Films that contain oxygen: calculated ionisation energy, minimum direct gap and electron affinity

We report the ionisation energy, minimum direct gap and electron affinity of 11 films that contain oxygen, calculated at the PBEsol level with VASP 6.6.1. The geometries used here come from earlier relaxations with PBE.

```
crystal,crystal structure,film,ionisation energy (eV),minimum direct gap (eV),electron affinity (eV)
TiO2(010),Pbca,4.6 Å,8.10,3.30,4.83
TiSiO4(100),Cmmm,6.3 Å,7.80,3.28,4.77
HfTiO4(100),Pmn2_1,5.9 Å,7.60,4.07,3.54
SnSiO4(010),Cmmm,13.0 Å,7.35,1.43,5.98
ZnWO4(010),P2/c,11.6 Å,7.27,2.94,4.40
ScNbO4(001),I4_1/a,5.3 Å,7.16,3.75,3.46
SiGeN2O(010),Cc,11.4 Å,6.64,2.36,4.32
MgTi2O5(001),Cmcm,10.1 Å,6.17,2.51,4.04
Ta2O5(100),Cmmm,5.8 Å,6.12,2.70,3.93
AlBiO3(11-20),R3c,10.8 Å,5.81,2.42,3.47
HfO2(100),P4_2/nmc,12.6 Å,5.54,3.58,2.01
```

Crystals with a larger electron affinity tend to have a higher ionisation energy as well. An exception appears for SiGeN2O(010) and HfTiO4(100), where SiGeN2O(010) has the larger electron affinity (4.32 eV against 3.54 eV) but a lower ionisation energy (6.64 eV against 7.60 eV). The 3 crystals that contain silicon have a mean electron affinity of 5.02 eV, compared with 3.71 eV for the rest.